### Table of lattice parameter a and formation energy for crystals of the CdI2 type

The following table holds the lattice parameter a and formation energy of 16 crystals of the CdI2 type. The values come from calculations in VASP 6.6.1 with r2SCAN+rVV10.

```
crystal	a (Å)	formation energy (eV/atom)
NiO2	2.78	-0.933
PdO2	3.06	-0.522
Se2C	3.09	1.439
PtO2	3.13	-0.622
HfO2	3.22	-3.672
CrSe2	3.52	-0.644
NiSe2	3.55	-0.336
SnS2	3.66	-0.598
ZrS2	3.67	-1.864
HfSe2	3.75	-1.556
SnSe2	3.82	-0.439
RhTe2	3.92	-0.439
IrTe2	3.95	-0.320
HfTe2	3.97	-0.980
PdTe2	4.05	-0.352
SnCl2	4.23	-1.099
```

In the table, the lattice parameter a of SnCl2 (4.23 Å) is the largest, and that of NiO2 (2.78 Å) the smallest. No consistent trend connects the formation energy with the lattice parameter a here. A mean lattice parameter a of 3.05 Å is found for the 4 crystals that contain oxygen, compared with 3.77 Å for the rest.